**Density, mean nearest-neighbour distance and formation energy across crystals that contain aluminium**

The following table covers 12 crystals that contain aluminium and gives their density, mean nearest-neighbour distance and formation energy as calculated with LDA in CP2K 2026.2. The mean atomic mass does not come from the calculations. It follows directly from the formula. Volumes from LDA usually come out slightly smaller than measured, which makes the densities slightly too high.

| crystal | structure | density (g/cm³) | mean nearest-neighbour distance (Å) | mean atomic mass (u) | formation energy (eV/atom) |
|---|---|---|---|---|---|
| Ga3AlN4 | Cm | 5.534 | 1.907 | 37 | −1.0474 |
| ScAlGa2N4 | Pm | 4.799 | 1.918 | 33 | −1.2987 |
| Sc2Al2GaN5 | R3m | 3.975 | 1.930 | 28 | −1.5768 |
| Al2GaPN2 | P3m1 | 3.794 | 1.976 | 30 | −0.7964 |
| TiAlN2 | P4/mmm | 4.907 | 2.045 | 26 | −1.8014 |
| Sc3AlN4 | C2/m | 4.422 | 2.139 | 27 | −2.1451 |
| YSc2Al2N5 | R-3m | 4.853 | 2.152 | 30 | −1.9205 |
| Y2ScAlN4 | P2/m | 5.387 | 2.229 | 38 | −1.9128 |
| Al5GaAs6 | Pmm2 | 4.058 | 2.437 | 55 | −0.4688 |
| Al4TeSe2S | R3m | 3.597 | 2.455 | 53 | −0.6561 |
| AlGa2InBi2As2 | Pm | 6.399 | 2.533 | 106 | −0.1155 |
| Al4GaSb5 | Imm2 | 4.620 | 2.635 | 79 | −0.1870 |

AlGa2InBi2As2 has the highest density in the table, at 6.399 g/cm³, and Al4TeSe2S the lowest, at 3.597 g/cm³. The table shows no clear relation between the mean atomic mass and the density.